Screening of films that contain gold: work function and density of states near the Fermi level

The table below lists the work function and density of states near the Fermi level of 6 films that contain gold, calculated with PBE in Quantum ESPRESSO.

| crystal | crystal structure | film | work function (eV) | DOS within 0.2 eV of the Fermi level (states/eV per atom) |
|---|---|---|---|---|
| Ca6MgAu(010) | C2/m | 8.7 Å | 2.80 | 1.013 |
| ScAuGe(100) | P4/nmm | 11.9 Å | 3.75 | 0.534 |
| Ga2Au(111) | – | 7 Å, Ga at the surface | 4.06 | 0.413 |
| Ni3Au2Sn2(001) | C2/m | 5.0 Å | 4.34 | 0.654 |
| AgAu2Pd(11-20) | P-6m2 | 7.2 Å | 4.76 | 0.517 |
| InAuPdPt(110) | Pmm2 | 4.8 Å | 4.80 | 0.366 |

The density of states near the Fermi level ranges from 0.366 states/eV per atom for InAuPdPt(110) to 1.013 states/eV per atom for Ca6MgAu(010). For most pairs of crystals in the table, the one with the larger work function has the lower density of states near the Fermi level. Ni3Au2Sn2(001) and ScAuGe(100) go against this tendency. Ni3Au2Sn2(001) has the larger work function of the two (4.34 eV against 3.75 eV). Yet its density of states near the Fermi level is higher: 0.654 states/eV per atom against 0.534 states/eV per atom.